**Point defects in crystals that contain selenium: distance to the site's neighbours and change in volume per atom**

The data set covers 14 point defects in crystals that contain selenium. Their distance to the site's neighbours and change in volume per atom are computed values, from rev-vdW-DF2 calculations run in VASP.

| crystal | crystal structure | defect | mean distance to neighbours (Å) | change in volume (%) |
|---|---|---|---|---|
| InSe | P6_3/mmc | 25% Co | 2.33 | -15.06 |
| WSe2 | P6_3/mmc | 25% Fe, +4.5% biaxial strain in the (0001) plane | 2.43 | -2.29 |
| Ta2Se | P4/nmm | P-doped, cell of 24 atoms | 2.59 | -1.89 |
| Mo4Te3SeS4 | P3m1 | Sb-doped, cell of 36 atoms | 2.77 | -0.63 |
| W2TeSe3 | P3m1 | 16.7% Sb | 2.81 | -0.45 |
| TaWSeS3 | P3m1 | P-doped, cell of 36 atoms | 2.43 | -0.40 |
| Se5S | P1 | 6.67% Sb | 2.69 | -0.27 |
| PtSeS | P3m1 | Cr-doped, cell of 27 atoms | 2.44 | -0.17 |
| HfPtSe4 | P-3m1 | 6.25% Sb | 2.65 | 0.04 |
| NbW3SeS7 | P3m1 | Cl-doped, cell of 36 atoms | 2.52 | 0.13 |
| TiSnSe2S2 | P3m1 | As-doped, cell of 24 atoms | 2.69 | 0.25 |
| W4Te2SeS5 | Cm | 12.5% Ta | 2.49 | 0.35 |
| WMoSe2S2 | P3m1 | Ta-doped, cell of 24 atoms | 2.51 | 0.47 |
| Ga2SeS | R3m | Cl-doped, cell of 32 atoms | 2.63 | 0.66 |

- W2TeSe3 with 16.7% Sb has the largest distance to the site's neighbours of all entries, at 2.81 Å. At the other end is InSe with 25% Co, with 2.33 Å.
- There is no discernible trend connecting distance to the site's neighbours with change in volume per atom in this set.
- Taking only the 3 crystals that contain tellurium, the mean distance to the site's neighbours comes to 2.69 Å. The other crystals give a mean of 2.54 Å.